# Calculated values of volume per atom and formation energy for crystals that contain germanium

For 9 crystals that contain germanium, the table gives the volume per atom and formation energy. The values come from calculations with PBEsol, carried out in VASP. No calculation enters the mean atomic mass. It is derived from the formula of each crystal. The calculations leave open whether each of these crystals can be made. Some exist only as proposals on paper.

\begin{tabular}{lrrrr}
\hline
crystal & structure & mean atomic mass (u) & volume per atom (Å³) & formation energy (eV/atom) \\
\hline
ZrSi2GeO8 & I-4 & 29 & 9.40 & -2.565 \\
RuGe2 & fluorite & 82 & 16.78 & -0.035 \\
ZrHfNbGeO8 & Pm & 47 & 11.22 & -2.796 \\
NaGaGe2O6 & C2/c & 33 & 11.50 & -1.864 \\
FeGe2 & I4/mcm & 67 & 13.74 & -0.169 \\
CaCdGe & P-62m & 75 & 22.37 & -0.536 \\
ScInGeO & R-3m & 62 & 18.32 & -1.092 \\
Si3Ge9Sn4 & P3m1 & 76 & 24.99 & 0.080 \\
MoGeS4 & Imma & 49 & 19.38 & -0.436 \\
\hline
\end{tabular}

On the whole, the crystals with the higher formation energy are also those with the higher mean atomic mass. The tendency does not hold for ZrSi2GeO8 and ZrHfNbGeO8. Although the formation energy is higher for ZrSi2GeO8, at -2.565 eV/atom compared with -2.796 eV/atom, its mean atomic mass of 29 u is lower than the 47 u of ZrHfNbGeO8. Of all crystals in the table, Si3Ge9Sn4 has the highest formation energy, at 0.080 eV/atom. The lowest formation energy belongs to ZrHfNbGeO8, at -2.796 eV/atom. A mean formation energy of -2.079 eV/atom holds for the 4 crystals that contain oxygen. The rest have a mean of -0.219 eV/atom.